**Computed density, mean nearest-neighbour distance and density of states near the Fermi level across crystals of space group I4/mmm that contain phosphorus**

This table summarizes density, mean nearest-neighbour distance and density of states near the Fermi level of 10 crystals of space group I4/mmm that contain phosphorus, as computed at the r2SCAN level with VASP. No calculation enters the mean atomic mass, which is fixed by the formula.

```json
[
  {"crystal": "La2P", "mean atomic mass (u)": 102.9, "density (g/cm³)": 6.236, "mean nearest-neighbour distance (Å)": 3.11, "DOS within 0.2 eV of the Fermi level (states/eV per atom)": 1.19},
  {"crystal": "CaFe2P2", "mean atomic mass (u)": 42.7, "density (g/cm³)": 4.927, "mean nearest-neighbour distance (Å)": 2.35, "DOS within 0.2 eV of the Fermi level (states/eV per atom)": 0.36},
  {"crystal": "LaRu2P2", "mean atomic mass (u)": 80.6, "density (g/cm³)": 7.536, "mean nearest-neighbour distance (Å)": 2.51, "DOS within 0.2 eV of the Fermi level (states/eV per atom)": 0.51},
  {"crystal": "Sr2Ti2P2OF2", "mean atomic mass (u)": 43.0, "density (g/cm³)": 4.183, "mean nearest-neighbour distance (Å)": 2.35, "DOS within 0.2 eV of the Fermi level (states/eV per atom)": 0.38},
  {"crystal": "SrP2", "mean atomic mass (u)": 49.9, "density (g/cm³)": 3.260, "mean nearest-neighbour distance (Å)": 2.37, "DOS within 0.2 eV of the Fermi level (states/eV per atom)": 0.56},
  {"crystal": "LaNi2P2", "mean atomic mass (u)": 63.6, "density (g/cm³)": 6.870, "mean nearest-neighbour distance (Å)": 2.45, "DOS within 0.2 eV of the Fermi level (states/eV per atom)": 0.37},
  {"crystal": "LiCu2P2", "mean atomic mass (u)": 39.2, "density (g/cm³)": 4.624, "mean nearest-neighbour distance (Å)": 2.37, "DOS within 0.2 eV of the Fermi level (states/eV per atom)": 0.19},
  {"crystal": "SrPd2P2", "mean atomic mass (u)": 72.5, "density (g/cm³)": 6.818, "mean nearest-neighbour distance (Å)": 2.53, "DOS within 0.2 eV of the Fermi level (states/eV per atom)": 0.36},
  {"crystal": "SrFe2P2", "mean atomic mass (u)": 52.3, "density (g/cm³)": 5.307, "mean nearest-neighbour distance (Å)": 2.38, "DOS within 0.2 eV of the Fermi level (states/eV per atom)": 0.47},
  {"crystal": "YRu2P2", "mean atomic mass (u)": 70.6, "density (g/cm³)": 7.536, "mean nearest-neighbour distance (Å)": 2.49, "DOS within 0.2 eV of the Fermi level (states/eV per atom)": 0.34}
]
```

- Crystals with a higher density tend to have a higher mean atomic mass as well.
- For YRu2P2 and La2P, the trend is reversed: 7.536 g/cm³ against 6.236 g/cm³ in density, but 70.6 u against 102.9 u in mean atomic mass, so the mean atomic mass of YRu2P2 is lower.
- More room per atom explains why La2P is less dense than YRu2P2 although its atoms are heavier. Its volume per atom is 27.41 Å³, compared with 15.56 Å³, and density is mean atomic mass over volume per atom.
- A mean density of 6.881 g/cm³ is found for the 3 crystals that contain lanthanum. The remaining crystals average 5.236 g/cm³.